Crystals of three elements: volume per atom and density

Set: 8 crystals of three elements. Quantities: volume per atom and density. Source: LDA calculations in CP2K. The mean atomic mass is not a calculated result. It follows from the formula.

```
crystal   structure  volume per atom (Å³)  density (g/cm³)  mean atomic mass (u)
Ga2InN3      I4/mmm                 10.47            7.828                  49.4
Zn5HgSe6         Pm                 22.77            6.085                  83.4
MgZnTe2        R-3m                 24.17            5.922                  86.2
Zn4Se3S       P-43m                 21.01            5.241                  66.3
Ga3As2P       I-4m2                 21.34            5.057                  65.0
Ga2NCl       Pmn2_1                 16.79            4.671                  47.2
Al4GaAs5       Imm2                 22.30            4.112                  55.2
CdSiS2        P-6m2                 20.83            4.078                  51.2
```

Top of the range in volume per atom: MgZnTe2, 24.17 Å³. Bottom: Ga2InN3, 10.47 Å³. A higher mean atomic mass usually goes with a larger volume per atom in this table. Zn4Se3S goes against this. Its mean atomic mass is higher than that of Al4GaAs5 (66.3 u against 55.2 u). Yet its volume per atom is smaller (21.01 Å³ against 22.30 Å³). LDA tends to underestimate volumes slightly. As a result, densities are slightly overestimated.